Listed below are 12 point defects in crystals that contain vanadium, each with its gap between filled and empty levels and maximum atomic spin moment as calculated with PBE in GPAW 26.7.0.

```
crystal     crystal structure                                             defect  gap between filled and empty levels (eV)  max. spin moment of an atom (μB)
VAl3O6                     R3                        V vacancy, cell of 39 atoms                                      0.48                             0.971
TaNbV2O10                  Pm          V vacancy (4-fold site), cell of 27 atoms                                      0.41                             0.376
VAlO4                  P6_3mc                         Pb-doped, cell of 36 atoms                                      0.28                             0.193
KVCu2Se4                 Ama2                                             25% Co                                      0.18                             1.638
Ti2VGeO8                 Cmm2  Ge-on-Ti antisite (site 1 of 2), cell of 24 atoms                                      0.15                             0.913
VFeO4                    Cmcm                         Sn-doped, cell of 36 atoms                                      0.10                             3.949
Ti3VO8                     Pm                         Cl-doped, cell of 24 atoms                                      0.10                             1.368
VInO4                    Cmcm                                           16.7% Sn                                      0.07                             0.183
TiVO3                     R-3                         Hf-doped, cell of 40 atoms                                      0.00                             1.872
RbVCl3               P6_3/mmc                                            16.7% S                                      0.00                             2.132
CaV2O6                   C2/m                                             25% Mo                                      0.00                             0.363
Cs2SrV4O12             P4/mmm                        V vacancy, cell of 37 atoms                                      0.00                             0.605
```

Across these crystals, the maximum atomic spin moment does not follow the gap between filled and empty levels in any evident way.